### The density of states near the Fermi level and work function of films that contain tin

We calculated the density of states near the Fermi level and work function of 6 films that contain tin using WC as implemented in GPAW. The table below collects the values. Before these calculations, the crystal structures had been relaxed with PBE.

| crystal | crystal structure | film | DOS within 0.2 eV of the Fermi level (states/eV per atom) | work function (eV) |
|---|---|---|---|---|
| In2AuSn2(001) | C2/m | 19.1 Å | 0.49 | 4.0 |
| Hf5Sn6Pb4(0001) | – | 13 Å, Pb at the surface | 0.72 | 4.0 |
| HfSn2(0001) | – | 13 Å, Sn at the surface | 0.62 | 4.1 |
| AuPdSn8(010) | C222 | 11.7 Å | 0.46 | 4.1 |
| IrSn4(110) | Ccce | 11.3 Å | 0.40 | 4.2 |
| SnGeSiC(11-20) | R3m | 9.4 Å | 0.33 | 4.5 |

Crystals with a higher density of states near the Fermi level mostly had a smaller work function. One exception was HfSn2(0001) compared with In2AuSn2(001). Its density of states near the Fermi level was higher, at 0.62 states/eV per atom versus 0.49 states/eV per atom, but its work function, at 4.1 eV, was larger than the 4.0 eV of In2AuSn2(001). No crystal in the table exceeded the density of states near the Fermi level of Hf5Sn6Pb4(0001), which came to 0.72 states/eV per atom, and none fell below the 0.33 states/eV per atom of SnGeSiC(11-20).